This entry covers 10 crystals that contain tellurium. Their elastic constant C33 and density come from PBEsol calculations run in VASP.

```
crystal      structure  C33 (GPa)  density (g/cm³)
In2TeS4           I4/m       84.9             4.55
Mg3Cd3Te5Se       P3m1       64.9             4.77
Mg2HgTe2Se        P3m1       62.3             5.16
ZnBeTeSe           R3m      126.2             5.21
NaInTe2         I4/mcm       66.6             5.42
MgHgTeSe          P3m1       71.3             5.80
ZnTe            P6_422       95.1             6.37
Hg4TeS3          P-4m2       63.1             7.71
ScTlTe2         P4/mmm       98.0             7.95
AgBiTe2           R-3m       75.2             8.44
```

ZnBeTeSe has the highest elastic constant C33 in the table, at 126.2 GPa, and Mg2HgTe2Se the lowest, at 62.3 GPa. Knowing the elastic constant C33 of a crystal in this table tells you little about its density. Although the elastic constant C33 is almost the same for Mg2HgTe2Se and Hg4TeS3, at 62.3 GPa and 63.1 GPa, the density differs clearly: 5.16 g/cm³ against 7.71 g/cm³.